This entry lists 10 crystals that contain zirconium together with their band gap and effective electron mass, which I obtained from WC calculations in SIESTA 5.4.2. The geometries come from an earlier relaxation with r2SCAN. The mean atomic mass is not a result of the calculations. It follows directly from the formula. WC usually gives band gaps below the measured values.

| crystal | structure | mean atomic mass (u) | band gap (eV) | electron mass (mₑ) |
|---|---|---|---|---|
| PbZrO3 | Amm2 | 69.3 | 2.57 | 0.34 |
| ZrHfSn2O8 | P422 | 52.9 | 2.89 | 0.45 |
| SrCaZr2O6 | P4/mmm | 40.6 | 3.19 | 0.49 |
| KYZr2O6 | P4/mmm | 40.6 | 2.60 | 0.50 |
| Ca3ZrHfO7 | I4mm | 41.8 | 3.09 | 0.52 |
| Zr3HfO8 | C222 | 48.3 | 3.86 | 0.60 |
| CaZrO3 | Cmcm | 35.9 | 3.49 | 0.63 |
| Ba2ZrTiO6 | Pmm2 | 51.0 | 2.29 | 0.70 |
| ZrHf3O8 | P-42m | 62.9 | 4.33 | 0.85 |
| Sr2ZrTiO6 | Pmm2 | 41.0 | 2.40 | 1.79 |

In this set the band gap is smallest for Ba2ZrTiO6 (2.29 eV) and largest for ZrHf3O8 (4.33 eV). In this set the mean atomic mass does not follow the band gap in any clear way. PbZrO3 and KYZr2O6 are almost equal in band gap, at 2.57 eV and 2.60 eV. Their mean atomic masses, 69.3 u and 40.6 u, are not. The 4 crystals that contain hafnium have a mean band gap of 3.54 eV, the others one of 2.76 eV.